**Crystals of space group I-4m2, computed band gaps**

Calculations with MS2 in GPAW 26.7.0 gave band gaps for 7 crystals of space group I-4m2. The results are listed below. Before these calculations, the structures had been relaxed with PBE. No calculation is needed for the mean atomic mass. The formula gives it.

| crystal | mean atomic mass (u) | band gap (eV) |
|---|---|---|
| GeBiSbTe4 | 130.54 | 0.00 |
| Cd2HgTe2Se | 126.60 | 0.17 |
| GeBiSbSe4 | 102.75 | 0.00 |
| Mg2HgTe2Se | 97.23 | 1.08 |
| GeBiSbS4 | 75.94 | 0.00 |
| HfTiO4 | 48.39 | 2.62 |
| ZrHfTiSiO8 | 39.47 | 4.08 |

3 crystals contain germanium. Their mean band gap is 0.00 eV. For the others it is 1.99 eV. Crystals with a higher mean atomic mass mostly have a smaller band gap. Cd2HgTe2Se and GeBiSbS4 break the trend. The mean atomic mass is higher for Cd2HgTe2Se (126.60 u) than for GeBiSbS4 (75.94 u). The band gap is larger for Cd2HgTe2Se (0.17 eV) than for GeBiSbS4 (0.00 eV).